Results for sheets that contain selenium: mean nearest-neighbour distance, electron affinity, ionisation energy and minimum direct gap

The following table holds calculated mean nearest-neighbour distance, electron affinity, ionisation energy and minimum direct gap for 6 sheets that contain selenium. The calculations used MS2 and were run in GPAW 26.7.0.

```
crystal   mean nearest-neighbour distance (Å)  electron affinity (eV)  ionisation energy (eV)  minimum direct gap (eV)
GaSe                                    2.456                     3.5                    6.04                      2.6
WMoSe4                                  2.519                     3.8                    5.36                      1.5
PtSe2                                   2.498                     4.3                    5.82                      1.8
Sc2Te2Se                                2.787                     4.7                    5.64                      1.5
ZrTeSe                                  2.753                     4.9                    4.92                      0.7
HfSeS                                   2.582                     5.0                    6.06                      1.8
```

The mean nearest-neighbour distance and the minimum direct gap mostly move in opposite directions: crystals with a larger mean nearest-neighbour distance usually show a smaller minimum direct gap. The tendency does not hold for Sc2Te2Se and ZrTeSe. Although Sc2Te2Se has a larger mean nearest-neighbour distance (2.787 Å, compared with 2.753 Å), its minimum direct gap is larger: 1.5 eV against 0.7 eV. The mean nearest-neighbour distance ranges from 2.456 Å for GaSe to 2.787 Å for Sc2Te2Se.